**Defect formation energy, outward shift of the neighbours and maximum shift of a host atom across a set of point defects in crystals that contain germanium**

We calculated the defect formation energy, outward shift of the neighbours and maximum shift of a host atom of 9 point defects in crystals that contain germanium with MACE-MPA-0, using MACE. The results are shown in the table below.

```
crystal,crystal structure,defect,defect formation energy (eV),mean outward shift of neighbours (Å),max. shift of a host atom (Å)
Ge3Sn,P6_3mc,"Ge-on-Sn antisite, cell of 32 atoms",-0.05,-0.12,0.13
Cu3Ge,P6_3/mmc,"Cu-on-Ge antisite, cell of 24 atoms",-0.04,-0.02,0.03
SiGe2SnO8,Cmm2,"Sn-on-Ge antisite (site 1 of 2), cell of 24 atoms",0.42,0.10,0.13
NiPd2IrGe2,P2_1/m,"Ir-on-Pd antisite (7-fold site), cell of 24 atoms",1.07,-0.13,0.13
LaAlGe,I4_1md,"Ge vacancy, cell of 29 atoms",1.80,-0.33,0.34
Si14GeSn,P-42m,"Si vacancy (site 1 of 5), cell of 31 atoms",2.31,-0.25,0.61
Si3Ge5,P3m1,"Ge vacancy (site 2 of 5), cell of 31 atoms",2.52,-0.25,0.45
Si3GeSn4O16,Imm2,"Sn vacancy (site 3 of 4), cell of 23 atoms",10.60,0.05,0.11
GeSn3O8,Pmmm,"Sn vacancy (site 1 of 3), cell of 23 atoms",11.47,0.05,0.07
```

It is natural to ask whether the defect formation energy and the maximum shift of a host atom are linked. For the crystals in this table, there is no clear sign that they are. It helps to compare groups. Among the 3 crystals that contain oxygen, the defect formation energy averages 7.50 eV, whereas the remaining crystals average 1.27 eV.